Lattice parameter a, Fermi velocity and minimum optical phonon frequency calculated for crystals of space group R3m

For 7 crystals of space group R3m, the lattice parameter a, Fermi velocity and minimum optical phonon frequency were calculated with rVV10 using the unnamed plane-wave code, and the results are collected in the table. The column for mean atomic mass was filled in from the formulas, not from the calculations.

```
crystal  mean atomic mass (u)   a (Å)  mean Fermi velocity (×10⁵ m/s)  min. optical phonon at Γ (cm⁻¹)
SnPbTeC                 116.4  4.0886                             3.4                               35
NbTe2                   116.0  3.7365                             2.4                               92
GePbTeC                 104.9  3.9705                             3.3                               48
TiTe2                   101.0  3.8060                             1.9                               64
SiSnPbC                  91.5  3.2302                             7.6                               30
TiSe2                    68.6  3.5329                             1.5                               73
TiS2                     37.3  3.3717                             1.2                              103
```

The Fermi velocity ranged from 1.2 ×10⁵ m/s for TiS2 to 7.6 ×10⁵ m/s for SiSnPbC, so these two crystals had the lowest and the highest Fermi velocity in the set. On the whole, the Fermi velocity was lower where the minimum optical phonon frequency was higher, although the tendency was not strict. Comparing NbTe2 with TiTe2 went against the tendency: the minimum optical phonon frequency of NbTe2 was higher (92 cm⁻¹ against 64 cm⁻¹), yet its Fermi velocity was higher (2.4 ×10⁵ m/s against 1.9 ×10⁵ m/s).